Summary of calculated mean nearest-neighbour distance, density and formation energy in crystals that contain niobium

We calculated the mean nearest-neighbour distance, density and formation energy of 10 crystals that contain niobium with PBE, using Quantum ESPRESSO 7.5, and collect the results here. Note that the mean atomic mass comes from the formula alone, not from the calculations.

| crystal | mean nearest-neighbour distance (Å) | mean atomic mass (u) | density (g/cm³) | formation energy (eV/atom) |
|---|---|---|---|---|
| NbCo6W (P-6m2) | 2.489 | 78.8 | 11.1 | -0.109 |
| ZrNb2CN2 (P-3m1) | 2.238 | 52.8 | 7.7 | -1.141 |
| NbRu2Mo (P4mm) | 2.596 | 97.7 | 10.3 | 0.048 |
| ZrTa2NbN4 (Cmmm) | 2.219 | 75.3 | 11.3 | -1.124 |
| NbCu (WC type) | 2.762 | 78.2 | 8.4 | 0.226 |
| TiNbSi2 (Cmmm) | 2.583 | 49.2 | 5.3 | -0.430 |
| LaNbO4 (I4_1/a) | 1.984 | 49.3 | 5.7 | -3.169 |
| NbCrN2 (P3m1) | 1.930 | 43.2 | 6.1 | -0.599 |
| NbCoB (P-62m) | 2.280 | 54.2 | 8.2 | -0.540 |
| TiNbVN3 (P-6m2) | 2.134 | 39.0 | 6.6 | -1.214 |

There is a tendency for the density and the mean atomic mass to rise together, so a higher density usually comes with a higher mean atomic mass. The trend does not hold for ZrTa2NbN4 and NbRu2Mo. With 11.3 g/cm³ against 10.3 g/cm³, ZrTa2NbN4 has the higher density, and still its mean atomic mass, at 75.3 u, is lower than that of NbRu2Mo, at 97.7 u. The atoms of NbRu2Mo are heavier, yet it is the less dense of the two. The reason is that they take up more room: 15.7 Å³ per atom against 11.1 Å³ for ZrTa2NbN4. In this table, ZrTa2NbN4 has the highest density, at 11.3 g/cm³, and TiNbSi2 the lowest, at 5.3 g/cm³. PBE tends to give slightly larger volumes than measurements do, and hence slightly lower densities.